13 crystals of three elements are listed below with their mean nearest-neighbour distance, elastic constant C11 and longitudinal speed of sound. All values were calculated with SevenNet-0+D3(BJ) in SevenNet.

\begin{tabular}{lrrrr}
\hline
crystal & structure & mean nearest-neighbour distance (Å) & C11 (GPa) & longitudinal speed of sound (km/s) \\
\hline
Si6SnC7 & R3m & 1.8997 & 333 & 9.162 \\
TiSiO4 & F-43m & 1.6581 & 140 & 8.980 \\
Sc3AlO6 & R3 & 1.9786 & 326 & 8.759 \\
MgTiO3 & R3c & 1.8972 & 283 & 8.157 \\
Zr2N2O & I4/mmm & 2.0544 & 141 & 6.280 \\
Ga2CdO4 & spinel & 2.0470 & 200 & 6.042 \\
CdTiO3 & R3c & 1.9458 & 263 & 5.779 \\
ZrHf3Se8 & P-42m & 2.6891 & 149 & 4.010 \\
CaWS4 & I4\_1/a & 2.3254 & 62 & 3.563 \\
K2PdF6 & Fm-3m & 2.1670 & 37 & 3.388 \\
Rb2NiO2 & I4/mmm & 2.1743 & 37 & 3.238 \\
In4BiSb3 & P-4m2 & 2.8470 & 56 & 3.042 \\
CsPbI3 & cubic perovskite & 3.4118 & 40 & 2.251 \\
\hline
\end{tabular}

Where the longitudinal speed of sound is higher, the elastic constant C11 is usually higher too. Compare TiSiO4 and CdTiO3: longitudinal speed of sound 8.980 km/s against 5.779 km/s, elastic constant C11 140 GPa against 263 GPa. Despite the higher longitudinal speed of sound, TiSiO4 has the lower elastic constant C11.